## Crystals of space group P3m1, transverse speed of sound and electron–phonon coupling constant

This table holds calculated transverse speed of sound and electron–phonon coupling constant for 9 crystals of space group P3m1. The method was PBEsol, and the program was the unnamed code.

```
crystal    transverse speed of sound (km/s)  electron–phonon coupling λ
HfNbSi                                 2.16                        0.47
Ta3MoN2                                2.86                        0.94
Cu2AgIr                                2.26                        0.39
Ti2NbCN2                               5.55                        0.75
ZrHfNb2N4                              4.18                        0.56
Hf2NbC2N                               4.06                        0.77
Al3NiCuRu                              2.77                        0.49
NbVBC                                  4.86                        0.50
In3NiPd                                2.34                        0.20
```

Where the transverse speed of sound is higher, the electron–phonon coupling constant is mostly larger too. NbVBC and Ta3MoN2 go against this tendency. The transverse speed of sound of NbVBC is 4.86 km/s and that of Ta3MoN2 is 2.86 km/s, but the electron–phonon coupling constant of NbVBC, 0.50, is smaller than that of Ta3MoN2, 0.94. The tendency likewise fails for In3NiPd against HfNbSi: a higher transverse speed of sound (2.34 km/s against 2.16 km/s) goes with a smaller electron–phonon coupling constant (0.20 against 0.47).